**Crystals of space group C2/m: density, volume per atom and formation energy**

The table lists the density, volume per atom and formation energy of 12 crystals of space group C2/m, calculated with r2SCAN+rVV10 in VASP.

| crystal | density (g/cm³) | volume per atom (Å³) | formation energy (eV/atom) |
|---|---|---|---|
| ScBN2 | 3.777 | 9.21 | -1.36 |
| Ti2TaSe6 | 6.237 | 22.20 | -1.18 |
| AlB2N3 | 2.439 | 10.28 | -1.12 |
| TiPtSe4 | 6.929 | 22.32 | -0.80 |
| MnPS3 | 2.972 | 20.35 | -0.73 |
| TaMo3N2 | 11.250 | 12.22 | -0.57 |
| NiH12N6O4 | 2.019 | 7.82 | -0.48 |
| PtSnSe4 | 7.172 | 24.30 | -0.46 |
| CoSbS3 | 4.614 | 19.93 | -0.30 |
| InBN2 | 5.833 | 10.94 | -0.18 |
| Sb4Te3S3 | 5.469 | 29.33 | -0.17 |
| CoC2S2N2 | 2.788 | 14.90 | 0.06 |

The formation energy of CoC2S2N2, 0.06 eV/atom, is the maximum of the set. The minimum, -1.36 eV/atom, belongs to ScBN2. No clear relation between volume per atom and formation energy is apparent in this set. Crystals that contain sulfur (4 in total) show a mean formation energy of -0.28 eV/atom, compared with -0.77 eV/atom for the others.